This table holds 12 point defects in crystals that contain nickel. The maximum gap near the Fermi level and maximum atomic spin moment shown for each were calculated with PBEsol in the unnamed plane-wave code.

| crystal | crystal structure | defect | max. gap near the Fermi level (eV) | max. spin moment of an atom (μB) |
|---|---|---|---|---|
| CsNiCl3 | P6_3/mmc | 25% Cu | 2.50 | 1.451 |
| Mg6NiO8 | Fm-3m | Mg interstitial, cell of 31 atoms | 1.86 | 0.790 |
| Mg4NiO5 | C2/m | Fe-doped, cell of 50 atoms | 1.15 | 3.536 |
| NiSnF6 | R-3 | Pt-doped, cell of 32 atoms | 0.99 | 1.688 |
| Na2NiO2 | Immm | Ni vacancy, cell of 34 atoms | 0.79 | 0.338 |
| BaNiO2 | Cmcm | 25% Al | 0.58 | 0.365 |
| MnNiCl4 | – | 16.7% In, sheet | 0.48 | 4.289 |
| TiNi4GeO8 | F-43m | 3.12% N | 0.37 | 1.511 |
| NiSb2O4 | P4_2/mbc | Ni vacancy, cell of 27 atoms | 0.35 | 1.445 |
| Ti2CoNiO6 | R3 | Ti vacancy (site 2 of 2), cell of 39 atoms | 0.31 | 2.560 |
| MgNiO3 | R-3 | O vacancy, cell of 39 atoms | 0.28 | 0.613 |
| TiNiO3 | R-3 | Ti vacancy, cell of 39 atoms | 0.27 | 1.471 |

Sorting the table by maximum gap near the Fermi level does not bring the maximum atomic spin moment values into any recognizable order. Among the 3 crystals that contain titanium, the maximum gap near the Fermi level averages 0.32 eV. The remaining crystals average 1.00 eV. No crystal in the table has a maximum gap near the Fermi level above that of CsNiCl3 with 25% Cu (2.50 eV) or below that of the Ti vacancy in TiNiO3 (0.27 eV).